**A table of surface energy and band gap for films with (10-11) faces that contain gallium**

This table gathers calculated values of surface energy and band gap for 7 films with (10-11) faces that contain gallium. The calculations used PBEsol and were run in VASP.

| crystal | crystal structure | film | surface energy (J/m²) | band gap (eV) |
|---|---|---|---|---|
| AlGaFe3(10-11) | R-3m | 4.2 Å | 2.059 | 0.0 |
| GaInO3(10-11) | R-3 | 8.6 Å | 1.656 | 1.2 |
| AlGaO3(10-11) | R-3 | 4.0 Å | 1.276 | 2.6 |
| GaSiO3(10-11) | P-31m | 10.1 Å | 1.179 | 3.2 |
| Li3Ga2(10-11) | R-3m | 10.9 Å | 0.836 | 0.0 |
| Ga2O3(10-11) | R-3c | 6.2 Å | 0.817 | 2.8 |
| Ga2Se3(10-11) | R-3c | 8.0 Å | -0.026 | 0.7 |

On average, the band gap is 2.5 eV for the 4 crystals that contain oxygen and 0.2 eV for the others. We find no clear connection between the band gap and the surface energy in this set.